## Mean nearest-neighbour distance, density and band gap of crystals that contain lithium

Using PBEsol in Quantum ESPRESSO 7.5, mean nearest-neighbour distance, density and band gap were calculated for 13 crystals that contain lithium, and the table gives the results. Unlike the other columns, the mean atomic mass comes from the formula, not from the calculations.

```
crystal	structure	mean atomic mass (u)	mean nearest-neighbour distance (Å)	density (g/cm³)	band gap (eV)
LiIn2Ir	Heusler	107	2.7873	10.68	0.00
NaLiHfMoO6	R3	40	1.9757	5.77	2.27
LiCu2Si	Heusler	41	2.4542	5.91	0.00
LiLa	P4/mmm	73	3.3311	4.34	0.00
LiYO2	P2_1/c	32	1.9878	4.16	4.22
Li2Sn5	P4/mbm	87	3.0073	6.28	0.00
Li2ZrMoO4	P-6m2	33	2.0610	5.63	0.00
KLiNb2O6	R3	33	1.9792	4.40	2.74
CaLi2GeO4	I-42m	24	1.8916	3.68	4.25
LiIn	CsCl type	61	2.8891	5.45	0.00
LiAu2N	P4/mmm	104	2.0360	9.99	0.00
LiLa3	Cu3Au type	106	3.5400	5.61	0.00
LiNbO3	Cmcm	30	1.8974	3.54	3.39
```

At the top of the range, LiLa3 reaches a mean nearest-neighbour distance of 3.5400 Å. At the bottom stands CaLi2GeO4 with 1.8916 Å. A tendency is clear: where the band gap is larger, the mean nearest-neighbour distance is mostly smaller. Compare LiYO2 with NaLiHfMoO6: LiYO2 has the larger band gap, 4.22 eV against 2.27 eV, and still its mean nearest-neighbour distance (1.9878 Å) is larger than that of NaLiHfMoO6 (1.9757 Å).